### Table of volume per atom and density for crystals of space group P3m1

For 12 crystals of space group P3m1 I calculated the volume per atom and density with PBE, running the calculations in VASP 6.6.1. The table lists the results. The mean atomic mass is not a result of the calculations. It follows directly from each formula.

| crystal | volume per atom (Å³) | density (g/cm³) | mean atomic mass (u) |
|---|---|---|---|
| Bi2Se3 | 31.95 | 6.807 | 130.97 |
| Ga4Sb3As | 28.47 | 5.243 | 89.89 |
| NbSnSe4 | 27.47 | 5.314 | 87.92 |
| AlIn2As3 | 27.49 | 4.846 | 80.23 |
| ScGaTeSe2 | 27.19 | 4.888 | 80.04 |
| LuCuS2 | 19.94 | 6.301 | 75.66 |
| Ga2Ge2Se3 | 25.99 | 4.761 | 74.52 |
| Ga3AsP2 | 21.80 | 4.393 | 57.67 |
| Be3Te2S | 20.11 | 4.325 | 52.38 |
| Zn2CdO3 | 13.80 | 5.839 | 48.53 |
| InH2F3 | 11.87 | 4.053 | 28.97 |
| LiAl2B2 | 12.04 | 2.276 | 16.50 |

On the whole, a higher density goes with a higher mean atomic mass in this table. Compare Zn2CdO3 with AlIn2As3. With 5.839 g/cm³ against 4.846 g/cm³, Zn2CdO3 has a higher density, yet its mean atomic mass of 48.53 u is lower than the 80.23 u of AlIn2As3. AlIn2As3 is the less dense of the two even though its atoms are heavier. The reason is that they take up more room, 27.49 Å³ per atom against 13.80 Å³ for Zn2CdO3, and density is the mean atomic mass divided by the volume per atom. LuCuS2 is a further exception when compared with Ga4Sb3As. Its density of 6.301 g/cm³ is higher than the 5.243 g/cm³ of Ga4Sb3As, and still its mean atomic mass of 75.66 u is lower than the 89.89 u of Ga4Sb3As. Although its atoms are heavier, Ga4Sb3As is less dense than LuCuS2. Its volume per atom is 28.47 Å³, compared with 19.94 Å³ for LuCuS2. Density is the mean atomic mass over the volume per atom, so the larger volume accounts for the difference. The density ranges from 2.276 g/cm³ for LiAl2B2 up to 6.807 g/cm³ for Bi2Se3.

The densities here are likely slightly too low, because PBE usually gives slightly larger volumes than those measured.